This entry collects the volume per atom, density, band gap and formation energy of 8 crystals of space group Cmcm. The values are results of r2SCAN+rVV10 calculations performed with the unnamed plane-wave code.

\begin{tabular}{lrrrr}
\hline
crystal & volume per atom (Å³) & density (g/cm³) & band gap (eV) & formation energy (eV/atom) \\
\hline
MgSiO3 & 8.1 & 4.1 & 6.069 & -2.90 \\
LiTaO3 & 13.8 & 5.7 & 4.258 & -2.75 \\
CsY2CuS4 & 23.9 & 4.4 & 1.212 & -2.00 \\
Hf3Co2Si3 & 14.8 & 10.3 & 0.000 & -0.84 \\
Pb3TeS2 & 29.0 & 7.7 & 0.433 & -0.60 \\
ZrNi & 16.4 & 7.6 & 0.000 & -0.46 \\
Al3CoNiCu & 12.1 & 6.0 & 0.000 & -0.29 \\
CuO2 & 9.4 & 5.6 & 0.000 & -0.16 \\
\hline
\end{tabular}

A tendency is apparent: the formation energy is mostly lower in those crystals where the band gap is larger. The tendency does not hold for Pb3TeS2 and Hf3Co2Si3. With a band gap of 0.433 eV, Pb3TeS2 lies above Hf3Co2Si3 at 0.000 eV, yet the formation energy of Pb3TeS2 is higher, with −0.60 eV/atom against −0.84 eV/atom. Averaged over the 3 crystals that contain oxygen, the formation energy amounts to −1.94 eV/atom. For the others, the average is −0.84 eV/atom.